9 crystals that contain aluminium. Columns: volume per atom and density. Values calculated with PBE, run in the unnamed plane-wave code. The mean atomic mass column comes from the formula, not from the calculations.

| crystal | structure | volume per atom (Å³) | mean atomic mass (u) | density (g/cm³) |
|---|---|---|---|---|
| Al3Si2F | I4/mmm | 19.65 | 26.0 | 2.20 |
| Ca2AlO2 | P4/mmm | 17.96 | 27.8 | 2.57 |
| Al3Cl | P6/mmm | 20.79 | 29.1 | 2.32 |
| NbAl2B3 | P6/mmm | 14.58 | 29.9 | 3.40 |
| ScAl3 | Immm | 26.66 | 31.5 | 1.96 |
| Al2Fe | cubic Laves | 14.73 | 36.6 | 4.13 |
| LaAl3N2 | I4mm | 15.99 | 41.3 | 4.29 |
| Al3S4I | Pmm2 | 31.47 | 42.0 | 2.22 |
| SrAl3 | P4mm | 22.38 | 42.1 | 3.13 |

Range of volume per atom: from 14.58 Å³ for NbAl2B3 to 31.47 Å³ for Al3S4I. Crystals with a higher density mostly have a smaller volume per atom. Counterexample: density of LaAl3N2 is higher than that of NbAl2B3 (4.29 g/cm³, 3.40 g/cm³), yet the volume per atom of LaAl3N2 is larger (15.99 Å³, 14.58 Å³). For LaAl3N2 the volume per atom is larger than for NbAl2B3, yet LaAl3N2 has the higher density. Its atoms weigh 41.3 u on average, those of NbAl2B3 29.9 u. The density of Al3Si2F (2.20 g/cm³) is close to that of Al3S4I (2.22 g/cm³), but their volume per atom values are 19.65 Å³ and 31.47 Å³.